# Summary of minimum direct gap, ionisation energy and electron affinity for films with (11-20) faces

The minimum direct gap, ionisation energy and electron affinity of 10 films with (11-20) faces were calculated with GPAW at the PBE0@PBE level and are collected in the table. All structures were relaxed with PBE before these calculations.

| crystal | crystal structure | film | minimum direct gap (eV) | ionisation energy (eV) | electron affinity (eV) |
|---|---|---|---|---|---|
| Al2SbAs(11-20) | R3m | 6.3 Å | 1.323 | 5.74 | 4.50 |
| GeTe(11-20) | R3m | 10.6 Å | 1.626 | 5.44 | 3.82 |
| ZrCdSeC(11-20) | P3m1 | 8.0 Å | 2.479 | 5.27 | 3.09 |
| AlGaIn2N4(11-20) | P3m1 | 6.7 Å | 2.588 | 6.56 | 3.98 |
| ZnCdSe2(11-20) | P3m1 | 8.4 Å | 3.237 | 6.86 | 3.62 |
| MgZnCdTe3(11-20) | P3m1 | 6.8 Å | 3.246 | 6.30 | 3.06 |
| Zn2TeSe(11-20) | R3m | 6.3 Å | 3.281 | 6.42 | 3.14 |
| MgZnSeS(11-20) | P3m1 | 8.1 Å | 4.303 | 7.27 | 2.96 |
| SiC(11-20) | wurtzite | 9.3 Å, H-capped | 4.496 | 6.05 | 1.56 |
| LaLuO3(11-20) | – | 8 Å, La at the surface | 5.375 | 5.87 | 0.81 |

Crystals with a larger minimum direct gap tend to have a smaller electron affinity. The tendency does not hold for ZnCdSe2(11-20) against ZrCdSeC(11-20): the minimum direct gap is larger for ZnCdSe2(11-20) (3.237 eV against 2.479 eV), whereas its electron affinity is larger (3.62 eV against 3.09 eV). The largest minimum direct gap belongs to LaLuO3(11-20) (5.375 eV), the smallest minimum direct gap to Al2SbAs(11-20) (1.323 eV).